# Calculated maximum atomic spin moment and change in volume per atom for a set of point defects in crystals that contain oxygen

Calculations with PBEsol in VASP 6.6.1 provided the maximum atomic spin moment and change in volume per atom of the 15 point defects in crystals that contain oxygen collected in the following table.

| crystal | crystal structure | defect | max. spin moment of an atom (μB) | change in volume (%) |
|---|---|---|---|---|
| BaSrTi2O6 | Cm | 8.33% P | 0.32 | 10.65 |
| Ga2O3 | R-3c | 25% Cd | 0.17 | 8.69 |
| Ti2N2O | Cc | 25% C | 0.26 | 2.40 |
| Zr3HfO8 | P-4m2 | 8.33% La | 0.07 | 2.28 |
| HfTi3O8 | C222 | P-doped, cell of 36 atoms | 0.29 | 1.97 |
| Li3ClO | Pm-3m | N-doped, cell of 40 atoms | 0.52 | 1.38 |
| MgZn2O3 | Cmc2_1 | 16.7% N | 0.40 | 0.90 |
| MgCr2O4 | spinel | 25% Mn | 3.68 | 0.83 |
| LiO | P-62m | N-doped, cell of 36 atoms | 0.40 | 0.57 |
| LaCuO2 | R-3m | Zn-doped, cell of 32 atoms | 0.12 | 0.54 |
| ZnAl2O4 | Cmcm | Cu-doped, cell of 42 atoms | 0.59 | 0.08 |
| Ba2CaOsO6 | Fm-3m | Rb-doped, cell of 40 atoms | 0.83 | 0.01 |
| LuYTa2O8 | C2 | Ir-doped, cell of 24 atoms | 1.06 | -0.03 |
| LuScTa2O8 | P2 | Mo-doped, cell of 24 atoms | 0.78 | -0.56 |
| LaAuO2 | R-3m | 25% Ni | 0.85 | -1.74 |

The table shows a tendency for the maximum atomic spin moment to decrease as the change in volume per atom increases, such that crystals with a larger change in volume per atom mostly have a smaller maximum atomic spin moment. BaSrTi2O6 with 8.33% P and Zn-doped LaCuO2 do not follow the tendency. The change in volume per atom is 10.65 % for BaSrTi2O6 with 8.33% P and 0.54 % for Zn-doped LaCuO2, so larger for BaSrTi2O6 with 8.33% P, while the maximum atomic spin moment of BaSrTi2O6 with 8.33% P (0.32 μB) is larger than that of Zn-doped LaCuO2 (0.12 μB). The values of the maximum atomic spin moment span the interval between 0.07 μB, found for Zr3HfO8 with 8.33% La, and 3.68 μB, found for MgCr2O4 with 25% Mn.